**Computed transverse speed of sound and longitudinal speed of sound for crystals that contain nitrogen**

For this numerical experiment the transverse speed of sound and longitudinal speed of sound of 13 crystals that contain nitrogen were calculated with PBE, using the unnamed plane-wave code, and the results are collected in the following table. The mean atomic mass listed for each crystal follows from its formula alone and does not come from the calculations.

| crystal | structure | transverse speed of sound (km/s) | longitudinal speed of sound (km/s) | mean atomic mass (u) |
|---|---|---|---|---|
| Si3GeN4O2 | P1 | 5.1 | 8.436 | 24 |
| ZrSiN2O | P2_1 | 3.4 | 6.367 | 33 |
| GaN | P6_3/mmc | 3.7 | 6.414 | 42 |
| ScInN2 | Imma | 4.1 | 7.094 | 47 |
| ZrGeN2 | R-3m | 3.9 | 6.770 | 48 |
| BaSrCa2N2Cl2 | R3m | 2.7 | 4.797 | 51 |
| Ga3In2N5 | C2 | 3.5 | 6.317 | 51 |
| ZrN | NiAs type | 4.5 | 7.785 | 53 |
| Sr6GaN5 | P6_3/mcm | 2.5 | 4.734 | 55 |
| TaNb3N4 | C2 | 4.9 | 8.058 | 64 |
| TaNb2N3 | Cm | 4.8 | 7.862 | 68 |
| Nb2WCN2 | P3m1 | 4.6 | 7.720 | 68 |
| In2PN | P3m1 | 2.4 | 4.669 | 69 |

Within the table, Si3GeN4O2 has the highest transverse speed of sound, at 5.1 km/s, while In2PN has the lowest, at 2.4 km/s. As a rule, though not without exceptions, the crystals with a higher longitudinal speed of sound are also those with a higher transverse speed of sound. One pair that departs from this trend is ZrSiN2O and Ga3In2N5. Although the longitudinal speed of sound of ZrSiN2O is higher (6.367 km/s compared with 6.317 km/s), its transverse speed of sound of 3.4 km/s is lower than the 3.5 km/s found for Ga3In2N5. The mean transverse speed of sound amounts to 4.8 km/s among the 3 crystals that contain niobium and to 3.6 km/s among the remaining ones.